Calculated formation energy, band gap and mean nearest-neighbour distance of crystals that contain beryllium

Calculations with LAK in VASP 6.6.1 gave the formation energy, band gap and mean nearest-neighbour distance listed here for 11 crystals that contain beryllium. The mean atomic mass was not a calculated result but followed from the formula.

| crystal | formation energy (eV/atom) | mean atomic mass (u) | band gap (eV) | mean nearest-neighbour distance (Å) |
|---|---|---|---|---|
| Be2PbP2 (P-3m1) | -0.12 | 57.4 | 0.0 | 2.4173 |
| LiBeSb (P6_3mc) | -0.22 | 45.9 | 1.2 | 2.5663 |
| Be2C (antifluorite) | -0.26 | 10.0 | 1.8 | 1.8704 |
| KBeSb (P6_3/mmc) | -0.30 | 56.6 | 1.2 | 2.8605 |
| MgBe2P2 (P-3m1) | -0.51 | 20.9 | 1.2 | 2.3020 |
| Be3CdSeS3 (Amm2) | -0.89 | 39.3 | 2.4 | 2.2284 |
| Be4Se3S (P-43m) | -0.94 | 38.1 | 3.5 | 2.1889 |
| Be4SeS3 (P-43m) | -1.12 | 26.4 | 3.6 | 2.1432 |
| BeSeO4 (I-4) | -1.48 | 25.3 | 5.1 | 1.6302 |
| BeTeO4 (I-4) | -1.58 | 33.4 | 3.5 | 1.6575 |
| BeSO4 (I-4) | -2.05 | 17.5 | 7.8 | 1.4932 |

Of all entries, the formation energy was highest for Be2PbP2 (-0.12 eV/atom) and lowest for BeSO4 (-2.05 eV/atom). A larger band gap tended to go with a lower formation energy.

This did not hold for Be2C and MgBe2P2. Be2C had a larger band gap (1.8 eV, against 1.2 eV for MgBe2P2), and yet its formation energy was higher: -0.26 eV/atom against -0.51 eV/atom. Across the table, the 3 crystals that contain oxygen had a mean formation energy of -1.70 eV/atom, and the others one of -0.55 eV/atom. Along BeSO4 -2.05 eV/atom, BeSeO4 -1.48 eV/atom, BeTeO4 -1.58 eV/atom, with one element stepping down its group, the formation energy went up at some steps and down at others.